**Computed defect formation energy and density of states near the Fermi level for point defects in crystals that contain tantalum**

For 9 point defects in crystals that contain tantalum, the defect formation energy and density of states near the Fermi level were computed with r2SCAN+rVV10 using VASP, and the results are given in the table.

| crystal | crystal structure | defect | defect formation energy (eV) | DOS within 0.4 eV of the Fermi level (states/eV per atom) |
|---|---|---|---|---|
| TaW2MoSe8 | Pmm2 | W-on-Se antisite (site 1 of 4), cell of 24 atoms | 4.58 | 0.066 |
| TaWSe2S2 | P3m1 | Se vacancy (next to 3 Ta), cell of 23 atoms | 2.38 | 0.193 |
| TaWSe4 | P-6m2 | Ta vacancy, cell of 23 atoms | 4.09 | 0.267 |
| TaWMo2S8 | Pmm2 | Ta-on-Mo antisite (site 1 of 2), cell of 24 atoms | -0.47 | 0.284 |
| TaW3Te4Se4 | P3m1 | Se vacancy (site 3 of 4), cell of 35 atoms | 3.43 | 0.339 |
| TaMoSe4 | Cm | Mo vacancy, cell of 35 atoms | 4.23 | 0.384 |
| TaS2 | R3m | S vacancy (site 2 of 4), cell of 23 atoms | 1.22 | 0.394 |
| TaMoTe2Se2 | P3m1 | Se vacancy (next to 3 Mo), cell of 23 atoms | 3.56 | 0.471 |
| TaWTeS3 | P3m1 | S interstitial, cell of 25 atoms | 3.48 | 0.521 |

At 4.58 eV, the W-on-Se antisite in TaW2MoSe8 has the highest defect formation energy in the table, and the Ta-on-Mo antisite in TaWMo2S8, at -0.47 eV, has the lowest. Within this set, the density of states near the Fermi level does not follow the defect formation energy in any recognizable way. The 4 crystals that contain sulfur have a mean defect formation energy of 1.65 eV, compared with 3.98 eV for the rest. Each defect is neutral, and its energy is taken relative to the pure elements with which atoms are exchanged.